With TM in VASP, the mean nearest-neighbour distance and band gap were calculated for 10 crystals that contain copper. The table collects the results.

```
crystal,structure,mean nearest-neighbour distance (Å),band gap (eV)
YCuO2,P6_3/mmc,1.94,2.65
SrCu2O2,I4_1/amd,1.97,1.66
Cu2PbO2,I4_1/amd,1.98,0.69
Ga2CuPSe2,I-4m2,2.37,0.44
TaCu3Se4,P-43m,2.40,0.42
NbCuN2,R-3m,1.91,0.26
MnAlCu2,Heusler,2.53,0.00
NiCuAu2Sn2,Immm,2.66,0.00
AlCuRh2,P4/mmm,2.56,0.00
Al2Cu,antifluorite,2.47,0.00
```

Across the table, a smaller mean nearest-neighbour distance is mostly found in crystals whose band gap is larger. One exception is Cu2PbO2: its band gap is larger than that of NbCuN2 (0.69 eV against 0.26 eV), yet its mean nearest-neighbour distance is larger, at 1.98 Å against 1.91 Å. A mean band gap of 1.67 eV is found for the 3 crystals that contain oxygen, and one of 0.16 eV for all others.